### Results for crystals that contain copper: formation energy and volume per atom

The formation energy and volume per atom of 8 crystals that contain copper were computed in VASP at the PBEsol level and are listed here.

```
crystal            formation energy (eV/atom)  volume per atom (Å³)
Mn9Cu3CN2 (P-3m1)                     -0.0891                  10.5
Cu4SiGeO8 (I-4m2)                     -1.2355                  10.7
NiCuIrRu (P4mm)                        0.0621                  12.4
Al4NiCu3 (Pmmm)                       -0.3203                  12.6
Al5Ni2Cu2Ir (Cm)                      -0.4975                  13.6
ScTlCu2O4 (P-6m2)                     -1.5027                  13.8
CdCu2 (P6_3/mmc)                       0.0053                  14.1
NbCuS3 (C2/m)                         -0.5622                  19.6
```

The highest formation energy in the table belongs to NiCuIrRu, at 0.0621 eV/atom, and the lowest to ScTlCu2O4, at -1.5027 eV/atom. The volume per atom does not follow the formation energy in any clear way here.